A table of maximum gap near the Fermi level, change in volume per atom and distance to the site's neighbours for point defects in crystals that contain chlorine

The table lists the maximum gap near the Fermi level, change in volume per atom and distance to the site's neighbours of 7 point defects in crystals that contain chlorine. All values were calculated with PBEsol in GPAW.

\begin{tabular}{lrrrrr}
\hline
crystal & crystal structure & defect & max. gap near the Fermi level (eV) & change in volume (\%) & mean distance to neighbours (Å) \\
\hline
BaCl2 & Pnma & 6.25\% Te & 2.91 & 3.448 & 3.61 \\
CsRbCl2 & P4/mmm & I-doped, cell of 32 atoms & 4.17 & 2.670 & 3.55 \\
RbCl & Cmmm & 6.25\% Ba, −1.2\% biaxial strain in the (110) plane & 4.89 & 1.051 & 3.25 \\
Ca2AsCl & P3m1 & Cu-doped, +1.5\% biaxial strain in the (0001) plane, cell of 36 atoms & 1.57 & 0.712 & 2.74 \\
Cs2NaAlCl6 & Fm-3m & Ag-doped, cell of 40 atoms & 3.25 & -0.878 & 2.72 \\
SrClF & P4/nmm & 25\% O & 4.94 & 1.594 & 2.47 \\
RbKTiCl6 & F-43m & V-doped, cell of 36 atoms & 1.18 & -0.543 & 2.30 \\
\hline
\end{tabular}

Distance to the site's neighbours and change in volume per atom mostly rise together. A larger distance to the site's neighbours usually comes with a larger change in volume per atom. Compare Cu-doped Ca2AsCl with SrClF with 25% O. The distance to the site's neighbours of Cu-doped Ca2AsCl is larger, at 2.74 Å against 2.47 Å. But its change in volume per atom is smaller, at 0.712 % against 1.594 %. The distance to the site's neighbours ranges from 2.30 Å for V-doped RbKTiCl6 to 3.61 Å for BaCl2 with 6.25% Te.